**Calculated basal-plane product of resistivity and mean free path, phonon-limited resistivity at 300 K and shear modulus of crystals of space group I4/mmm that contain platinum**

The basal-plane product of resistivity and mean free path, phonon-limited resistivity at 300 K and shear modulus reported here for 7 crystals of space group I4/mmm that contain platinum are calculated values. They were obtained with the unnamed plane-wave code, using PBEsol.

| crystal | basal-plane product of resistivity and mean free path (×10⁻¹⁶ Ω m²) | resistivity from phonons at 300 K (μΩ cm) | shear modulus (GPa) |
|---|---|---|---|
| PtRhRu2 | 3.9 | 8 | 193.2 |
| PtRhIr2 | 4.0 | 7 | 179.9 |
| Pt3Re | 6.6 | 10 | 156.2 |
| Ta2PtRu | 6.7 | 16 | 94.6 |
| NiCu2Pt | 6.0 | 7 | 61.6 |
| Al4Pt | 7.8 | 8 | 49.1 |
| Ag3Pt | 11.6 | 2 | 43.6 |

Where the basal-plane product of resistivity and mean free path is larger, the shear modulus is mostly lower. One deviation from the trend is found when Pt3Re is compared with NiCu2Pt: with a larger basal-plane product of resistivity and mean free path (6.6 ×10⁻¹⁶ Ω m² against 6.0 ×10⁻¹⁶ Ω m²), Pt3Re nevertheless has a shear modulus that is higher (156.2 GPa against 61.6 GPa).

Comparable values of the basal-plane product of resistivity and mean free path are obtained for Pt3Re and Ta2PtRu (6.6 ×10⁻¹⁶ Ω m² and 6.7 ×10⁻¹⁶ Ω m²). Their shear moduli, however, are clearly different: 156.2 GPa for Pt3Re and 94.6 GPa for Ta2PtRu. The shear modulus ranges from 43.6 GPa for Ag3Pt to 193.2 GPa for PtRhRu2.